# Crystals that contain germanium, calculated density of states near the Fermi level, volume per atom and density

All values in this table were calculated with r2SCAN, using the unnamed code. It covers the density of states near the Fermi level, volume per atom and density of 16 crystals that contain germanium.

```
crystal,structure,DOS within 0.2 eV of the Fermi level (states/eV per atom),volume per atom (Å³),density (g/cm³)
GeSn2Pb2,Imm2,0.179,35.3,6.812
Ge3Sn5,P-43m,0.028,30.4,5.538
LaMg2Ge2,P-3m1,0.539,25.1,4.394
GePb2C,P3m1,0.309,25.0,8.282
GeSn2C,Pmn2_1,0.057,21.6,6.184
NaZn2Ge2,I4/mmm,0.186,18.8,5.276
PdGe,I-4m2,0.497,17.0,8.746
NbGe2,I4/mmm,0.288,16.3,8.105
Pt4GeS5,R-3m,0.429,16.2,10.386
Pt4SiGe,P4/mmm,0.254,16.1,15.188
ZrNiSi2Ge2,C2,0.475,15.8,6.171
ZrWSi2Ge2,Amm2,0.330,15.6,8.429
TiSiGe,Fdd2,0.342,14.9,5.525
CuGeO2,P4/nmm,0.269,14.0,4.977
CoNiGe2,Pmn2_1,0.300,13.1,8.352
Ge2BC2,I4/mmm,0.149,12.3,4.879
```

Sorting the entries by density of states near the Fermi level did not bring any order into the density. The density of states near the Fermi level ranged from 0.028 states/eV per atom for Ge3Sn5 to 0.539 states/eV per atom for LaMg2Ge2. The 3 crystals that contain tin had a mean density of states near the Fermi level of 0.088 states/eV per atom, the others one of 0.336 states/eV per atom.